Below are the defect formation energy and maximum gap near the Fermi level of 6 point defects in crystals that contain zirconium. They were calculated with r2SCAN. The program was VASP 6.6.1.

\begin{tabular}{lrrrr}
\hline
crystal & crystal structure & defect & defect formation energy (eV) & max. gap near the Fermi level (eV) \\
\hline
ZrHf2TiO8 & I-4 & Ti vacancy, cell of 47 atoms & 15.426 & 2.171 \\
Zr3Ni3Sb4 & I-43d & Sb interstitial, cell of 41 atoms & 4.748 & 0.252 \\
ZrHfSn2O8 & Pm & O vacancy (next to 2 Sn and 1 Zr), cell of 23 atoms & 4.182 & 1.760 \\
Sr2ZrTiO6 & I4/m & Ti-on-Sr antisite, cell of 30 atoms & 3.183 & 2.636 \\
ZrTi3O8 & Pm & Ti interstitial, cell of 25 atoms & 0.418 & 3.018 \\
Ba3ZrTi2O9 & Amm2 & Zr-on-Ti antisite, cell of 30 atoms & -0.874 & 2.867 \\
\hline
\end{tabular}

As a rule, a higher defect formation energy goes with a smaller maximum gap near the Fermi level in this table. Compare the Ti vacancy in ZrHf2TiO8 with the Sb interstitial in Zr3Ni3Sb4. The defect formation energy is higher for the Ti vacancy in ZrHf2TiO8 (15.426 eV against 4.748 eV). The maximum gap near the Fermi level is larger for the Ti vacancy in ZrHf2TiO8 (2.171 eV against 0.252 eV). This runs against the tendency. No crystal in the table has a maximum gap near the Fermi level above that of the Ti interstitial in ZrTi3O8, which is 3.018 eV. None has a maximum gap near the Fermi level below that of the Sb interstitial in Zr3Ni3Sb4, which is 0.252 eV.

All defects here carry no charge. The energies refer to exchanging atoms with the pure elements.